For 12 crystals of space group P-4m2, the mean nearest-neighbour distance, density, elastic constant C13 and Poisson's ratio were computed with MACE-MPA-0 in MACE 0.3.16. The table shows them.

```
crystal     mean nearest-neighbour distance (Å)  density (g/cm³)  C13 (GPa)  Poisson's ratio
WGeC2                                     1.987            9.377        182            0.357
GaInN2                                    2.036            6.419         99            0.292
GaBP2                                     2.105            3.797         79            0.278
AlBP2                                     2.111            2.626         65            0.277
InBP2                                     2.180            4.327         76            0.371
NiPd2PtGe2                                2.459           11.265        132            0.404
Nb2Co2SiGe                                2.468            7.214        146            0.318
Fe2Co3Ni3                                 2.505            8.570        152            0.292
Co3Ni3CuPt                                2.518           10.803        161            0.282
Ge3Sn                                     2.537            5.362         46            0.306
Ga2SbAs                                   2.559            5.222         40            0.271
In2SbAs                                   2.757            5.390         38            0.322
```

The elastic constant C13 is highest for WGeC2 (182 GPa) and lowest for In2SbAs (38 GPa). There is a tendency for the elastic constant C13 to be higher in crystals whose density is higher. Compare In2SbAs with GaBP2: density 5.390 g/cm³ against 3.797 g/cm³, elastic constant C13 38 GPa against 79 GPa. The density of In2SbAs is higher, and still its elastic constant C13 is lower. Along AlBP2 65 GPa, GaBP2 79 GPa, InBP2 76 GPa, where only one element moves down a group, the elastic constant C13 does not change in one direction.